**Calculated band gap and ionisation energy for sheets that contain indium**

We calculated band gap and ionisation energy for 6 sheets that contain indium. The method was HSE06, and the program was VASP.

```
crystal   band gap (eV)  ionisation energy (eV)
InSiTeS2           2.31                     6.4
InI3               2.86                     7.1
InSiS3             2.91                     6.9
InBr3              4.23                     8.2
InCl3              5.40                     9.2
GaInCl6            5.46                     9.0
```

Of all entries, InCl3 has the highest ionisation energy (9.2 eV). InSiTeS2 has the lowest (6.4 eV). Crystals with a higher ionisation energy mostly have a larger band gap as well. One exception involves InI3 and InSiS3. Of the two, InI3 has the higher ionisation energy, 7.1 eV to 6.9 eV. Its band gap, at 2.86 eV, is smaller than the 2.91 eV of InSiS3.